# Calculated density and formation energy for crystals of three elements

The table below lists density and formation energy for 14 crystals of three elements, calculated with revPBE in the unnamed plane-wave code. Unlike the other columns, mean atomic mass follows from the formula alone.

| crystal | structure | density (g/cm³) | mean atomic mass (u) | formation energy (eV/atom) |
|---|---|---|---|---|
| WMoS6 | P4/mmm | 3.8 | 59.0 | 0.0466 |
| TaNbO5 | P2/m | 4.6 | 50.6 | -2.5945 |
| In2SbP | P-4m2 | 5.0 | 95.6 | -0.1451 |
| SrZrO3 | I4/mcm | 5.2 | 45.4 | -3.1172 |
| WMoO6 | P4/mmm | 5.5 | 47.0 | -1.8449 |
| NbAl2Ni | I-4m2 | 5.7 | 51.4 | -0.2747 |
| HfGe5N8 | Pm | 5.7 | 46.7 | -0.0630 |
| TiInO3 | cubic perovskite | 5.7 | 42.1 | -1.8902 |
| LaTiO3 | cubic perovskite | 6.2 | 47.0 | -2.9876 |
| NbCrC2 | P4/mmm | 6.7 | 42.2 | -0.1768 |
| CrMoC2 | P4/mmm | 7.3 | 43.0 | 0.0973 |
| SrHfO3 | I4/mcm | 7.3 | 62.8 | -3.1602 |
| AlBiO3 | cubic perovskite | 8.5 | 56.8 | -1.8015 |
| NbRuMo | P3m1 | 10.0 | 96.6 | 0.0398 |

In this table, formation energy and mean atomic mass show no clear relation. Mean formation energy is -2.4852 eV/atom for the 7 crystals that contain oxygen and -0.0680 eV/atom for the rest.

Calculated volumes with revPBE usually exceed measured ones slightly. Densities are correspondingly slightly too low.